## Calculated Young's modulus and bulk modulus of crystals that contain titanium

In the following table, 14 crystals that contain titanium are compared by their Young's modulus and bulk modulus, as calculated with MACE-MPA-0 in MACE.

| crystal | structure | Young's modulus (GPa) | bulk modulus (GPa) |
|---|---|---|---|
| TiAl4Co | Amm2 | 149 | 120.0 |
| Sr2ZrTiO6 | Amm2 | 124 | 122.9 |
| Hf3Ti3Al2Ni | Amm2 | 143 | 123.7 |
| Ti6CuIr | Pm-3 | 108 | 154.0 |
| TiAl4Co2Mo | Pmm2 | 141 | 148.7 |
| TiV2WO8 | P2/m | 192 | 176.9 |
| Ti2TaCrC4 | Cmmm | 478 | 287.9 |
| TiMo3CN | Imm2 | 211 | 207.5 |
| TiVO4 | P2_1/m | 68 | 106.8 |
| Ba2TiPbO6 | Amm2 | 122 | 84.2 |
| ZrTi2VC2N2 | P2/m | 400 | 267.9 |
| TiNbO4 | Pca2_1 | 142 | 164.9 |
| Ti2CuW2 | Cm | 162 | 148.4 |
| HfTi2Nb3C6 | C2/m | 468 | 290.3 |

Among these crystals, Ti2TaCrC4 shows the highest Young's modulus (478 GPa), while TiVO4 shows the lowest (68 GPa). In most cases, a crystal with a higher bulk modulus than another also has the higher Young's modulus of the two. Compared with TiAl4Co, Ti6CuIr has a higher bulk modulus (154.0 GPa versus 120.0 GPa) but a lower Young's modulus (108 GPa versus 149 GPa), contrary to the general pattern. TiNbO4 likewise departs from the trend. Its bulk modulus (164.9 GPa) is higher than that of Ti2CuW2 (148.4 GPa), while its Young's modulus, at 142 GPa, is lower than the 162 GPa of Ti2CuW2.